For 12 crystals that contain hafnium, we calculated the effective hole mass and effective electron mass with vdW-DF-C09 as implemented in SIESTA.

```
crystal        structure  hole mass (mₑ)  electron mass (mₑ)
Hf2SiGeO8           C2/m            1.71               0.380
Mg2HfTiO6         P4/mmm            1.61               0.286
ZrHfSe4            P-4m2            0.27               0.443
HfPtSi      half-Heusler            0.45               1.022
HfPtS4              P2/m            0.52               0.432
HfTiPb2O6           P4mm            0.50               0.766
SrHfSnPbO6        P4/mmm            1.47               0.386
HfCdMoO6            P312            1.14               1.267
ZrHf2Se5S           P3m1            0.30               0.509
HfTiPb2O6         P4/mmm            0.44               0.267
ZrHfS4             P-4m2            0.35               0.475
HfI2F2              Cmmm            0.72               1.096
```

The effective electron mass is largest for HfCdMoO6 and smallest for HfTiPb2O6 (P4/mmm). We find no clear link between the effective hole mass and the effective electron mass in this set.